Summary of calculated lattice parameter a and Fermi velocity in crystals of the CdI2 type

We calculated the lattice parameter a and Fermi velocity of 10 crystals of the CdI2 type with r2SCAN, using VASP 6.6.1, and collect the results here.

| crystal | a (Å) | mean Fermi velocity (×10⁵ m/s) |
|---|---|---|
| WMo2 | 4.463 | 8.0 |
| BaSi2 | 4.054 | 5.7 |
| Ga2Pb | 3.615 | 12.8 |
| Al2Pb | 3.219 | 12.6 |
| W2C | 3.059 | 7.1 |
| Mo2C | 3.054 | 6.5 |
| Cr2C | 2.821 | 3.8 |
| NbRe2 | 2.797 | 5.4 |
| Co2Ni | 2.464 | 3.6 |
| MnCo2 | 2.418 | 3.0 |

As a rule, the lattice parameter a is larger where the Fermi velocity is higher, with some exceptions. One exception is Ga2Pb, with a Fermi velocity of 12.8 ×10⁵ m/s and a lattice parameter a of 3.615 Å, compared with WMo2, with a Fermi velocity of 8.0 ×10⁵ m/s and a lattice parameter a of 4.463 Å. Its Fermi velocity is higher, but its lattice parameter a is smaller. Comparing Al2Pb with BaSi2 gives a further exception. The Fermi velocity is higher for Al2Pb (12.6 ×10⁵ m/s against 5.7 ×10⁵ m/s), but the lattice parameter a of Al2Pb is smaller (3.219 Å against 4.054 Å). The lattice parameter a is largest for WMo2, with 4.463 Å, and smallest for MnCo2, with 2.418 Å. Along Cr2C 2.821 Å, Mo2C 3.054 Å, W2C 3.059 Å, where one element moves down its group and the rest stays the same, the lattice parameter a goes up at every step.